The mean nearest-neighbour distance, density and band gap of 18 crystals of space group P4/nmm were calculated with vdW-DF-C09 in SIESTA and are gathered in the table that follows. The column of mean atomic masses is derived from the formulas and is independent of the calculations.

\begin{tabular}{lrrrr}
\hline
crystal & mean atomic mass (u) & mean nearest-neighbour distance (Å) & density (g/cm³) & band gap (eV) \\
\hline
KLiTe & 58 & 3.071 & 3.29 & 2.593 \\
SrClF & 47 & 2.655 & 4.14 & 6.215 \\
SrPbCl4 & 73 & 2.850 & 4.70 & 2.870 \\
SrBrF & 62 & 2.718 & 4.95 & 5.442 \\
SrIF & 78 & 2.783 & 5.20 & 4.240 \\
YIO & 77 & 2.603 & 5.60 & 3.300 \\
SrPbH4 & 50 & 2.233 & 5.73 & 0.420 \\
GeSnO2 & 56 & 2.179 & 5.85 & 0.671 \\
BaSnO2 & 72 & 2.423 & 6.26 & 1.727 \\
SnO & 67 & 2.259 & 6.32 & 0.000 \\
SrPbF4 & 62 & 2.350 & 6.52 & 3.902 \\
WO3 & 58 & 1.839 & 6.88 & 0.417 \\
LaCuSeO & 74 & 2.450 & 6.96 & 1.763 \\
TiCd & 80 & 2.840 & 7.30 & 0.000 \\
TiAg & 78 & 2.830 & 7.73 & 0.000 \\
SnPbO2 & 89 & 2.293 & 7.80 & 0.506 \\
LaCoNiGe2 & 80 & 2.531 & 7.87 & 0.000 \\
TiAu & 122 & 2.704 & 12.28 & 0.000 \\
\hline
\end{tabular}

Replacing one element by the next one down its group lowers the band gap at every step: SrClF 6.215 eV, SrBrF 5.442 eV, SrIF 4.240 eV. There is a broad tendency for the band gap to move opposite to the density, so that a higher density mostly comes with a smaller band gap. Not every pair follows it, however. For SnPbO2 the density is 7.80 g/cm³ and for SnO it is 6.32 g/cm³, so SnPbO2 has the higher density, but its band gap of 0.506 eV is larger than the 0.000 eV found for SnO. The same pattern is broken again by SrIF and KLiTe. Here SrIF shows the higher density (5.20 g/cm³, while KLiTe has 3.29 g/cm³), and still the band gap of SrIF, 4.240 eV, is larger than the 2.593 eV of KLiTe. Separating out the 4 crystals that contain fluorine gives a mean band gap of 4.950 eV for that group and 1.019 eV for the remainder.